Results for films with (110) faces: ionisation energy, electron affinity, band gap and surface energy

Here are 12 films with (110) faces with their ionisation energy, electron affinity, band gap and surface energy, calculated with PBEsol using PySCF.

| crystal | crystal structure | film | ionisation energy (eV) | electron affinity (eV) | band gap (eV) | surface energy (J/m²) |
|---|---|---|---|---|---|---|
| AlN(110) | zinc blende | 4.6 Å | 5.163 | 3.580 | 1.583 | 2.519 |
| SrO(110) | rock salt | 7.2 Å | 3.189 | 1.114 | 2.075 | 1.206 |
| Al3Sb2P(110) | Cmc2_1 | 12.5 Å | 5.141 | 3.960 | 1.181 | 0.673 |
| AlSb(110) | zinc blende | 19.6 Å | 4.760 | 4.268 | 0.492 | 0.619 |
| BaTe(110) | rock salt | 19.7 Å | 3.419 | 2.269 | 1.150 | 0.607 |
| ZnS(110) | zinc blende | 9.5 Å | 5.886 | 3.488 | 2.398 | 0.529 |
| SnSeS(110) | I4_1md | 7.9 Å | 5.922 | 5.267 | 0.655 | 0.353 |
| Eu2TeSe(110) | P4/mmm | 6.2 Å | 3.709 | 3.530 | 0.179 | 0.329 |
| Ge2Sb2Te5(110) | P-1 | 10.1 Å | 4.694 | 4.504 | 0.190 | 0.246 |
| In2TeS(110) | Pmn2_1 | 7.8 Å | 5.392 | 4.670 | 0.722 | 0.232 |
| PbCl2(110) | fluorite | 4.9 Å | 6.849 | 3.281 | 3.568 | 0.163 |
| CsBr(110) | CsCl type | 18.0 Å | 5.250 | 1.321 | 3.930 | 0.163 |

Of all the crystals here, CsBr(110) has the largest band gap (3.930 eV) and Eu2TeSe(110) the smallest (0.179 eV). Crystals with a larger band gap mostly have a smaller electron affinity, though not in every case.

In2TeS(110) doesn't follow this. Its band gap is larger than that of Eu2TeSe(110) (0.722 eV against 0.179 eV), yet its electron affinity, 4.670 eV, is larger than the 3.530 eV of Eu2TeSe(110). The same goes for AlN(110) compared with BaTe(110). Its band gap is larger, 1.583 eV versus 1.150 eV, but its electron affinity, at 3.580 eV, is larger than the 2.269 eV of BaTe(110). A mean band gap of 0.560 eV holds for the 4 crystals that contain tellurium, compared with 1.985 eV for the others.